This table holds calculated values of the effective hole mass and density for 15 crystals that contain scandium. The calculations were done in VASP at the PBEsol level.

```
crystal             hole mass (mₑ)  density (g/cm³)
ScGaN2 (P2/m)                  0.5              5.7
YSc3InN5 (R3m)                 0.4              5.6
ScBN2 (R3m)                    2.6              3.5
Sc2SnPbO6 (R32)                3.2              6.6
YSc3Pt4Sb4 (P-43m)             0.2              9.6
Ba3Sc2S6 (I4/mmm)              0.6              3.9
Sc2CdS4 (spinel)               0.4              3.6
Sc3GaN4 (C2/c)                 0.5              5.0
K2ScAuCl6 (Fm-3m)              0.7              3.3
LaScO3 (R32)                   1.4              5.5
MgScGaSnN4 (Pm)                0.7              4.9
Y2Sc2GaN5 (R3m)                0.6              5.6
ScGa4InN6 (P3m1)               0.6              5.8
ScIn2N3 (Immm)                 0.4              7.2
LuScNb2O8 (P2)                 2.3              6.2
```

Among these crystals, Sc2SnPbO6 has the largest effective hole mass, at 3.2 mₑ, and YSc3Pt4Sb4 the smallest effective hole mass, at 0.2 mₑ. The effective hole mass does not follow the density in any clear way across this table. The mean effective hole mass is 2.3 mₑ among the 3 crystals that contain oxygen and 0.7 mₑ among the rest.